### Crystals that contain aluminium: density, volume per atom, band gap and formation energy

For 9 crystals that contain aluminium, I calculated the density, volume per atom, band gap and formation energy with WC in GPAW 26.7.0. The results are in the table below.

```
crystal              density (g/cm³)  volume per atom (Å³)  band gap (eV)  formation energy (eV/atom)
AlAgS2 (I-42d)                 3.979                  20.8           1.78                     −0.7700
NbAl5 (P6_322)                 3.916                  16.1           0.00                     −0.2104
V3Al (Pm-3n)                   5.508                  13.6           0.00                     −0.1292
MnAlCo2 (Heusler)              7.372                  11.3           0.00                     −0.3531
Al8CoCuRu2 (P4/mmm)            4.635                  16.1           0.00                     −0.3926
AlCo (R-3m)                    5.918                  12.1           0.00                     −0.2504
Al3Sn (Pm-3n)                  4.202                  19.7           0.00                      0.2018
AlGa (Cmcm)                    4.376                  18.3           0.00                      0.1220
AlCo (P2_13)                   6.018                  11.9           0.00                     −0.4467
```

- The volume per atom and the density tend to move in opposite directions: crystals with a larger volume per atom mostly show a lower density.
- An exception can be seen in Al3Sn, whose volume per atom (19.7 Å³) is larger than that of NbAl5 (16.1 Å³), while its density (4.202 g/cm³) is higher than that of NbAl5 (3.916 g/cm³).
- Although the volume per atom is larger for Al3Sn, it is the denser of the two. Its mean atomic mass of 49.9 u, compared with 38.0 u for NbAl5, more than makes up for the extra volume.
- Of the crystals in the table, 4 contain cobalt. Their mean volume per atom is 12.9 Å³, while that of the others is 17.7 Å³.
- The largest volume per atom belongs to AlAgS2 (20.8 Å³), and the smallest volume per atom to MnAlCo2 (11.3 Å³).

Measured band gaps are usually larger than those obtained with WC.